Using VASP 6.6.1, we computed the maximum atomic spin moments of 12 crystals that contain cobalt at the RPBE level. The results are listed in the table. Structural relaxation had been carried out separately with PBEsol before the properties were computed. The mean atomic mass is determined by the composition and is therefore not an outcome of the calculations.

| crystal | structure | max. spin moment of an atom (μB) | mean atomic mass (u) |
|---|---|---|---|
| MnCo4Ni3 | P-4m2 | 2.924 | 58.34 |
| MnFeCoPt | Pmm2 | 2.869 | 91.20 |
| MnCo4W3P4 | Pm | 2.781 | 80.51 |
| Al2CoO4 | spinel | 2.556 | 25.27 |
| YMnCo | Imma | 2.368 | 67.59 |
| Y2MnCo2Ni | Pmma | 2.325 | 68.22 |
| Mn2CoO4 | spinel | 2.238 | 33.26 |
| CoPd | R-3m | 1.905 | 82.68 |
| SrCoO3 | cubic perovskite | 1.757 | 38.91 |
| CoRu | Pm | 1.483 | 80.00 |
| YCoNi | Imma | 0.919 | 68.84 |
| Li4In2CoAu | R3m | 0.589 | 64.16 |

The mean atomic mass and the maximum atomic spin moment vary largely independently of one another in the present data.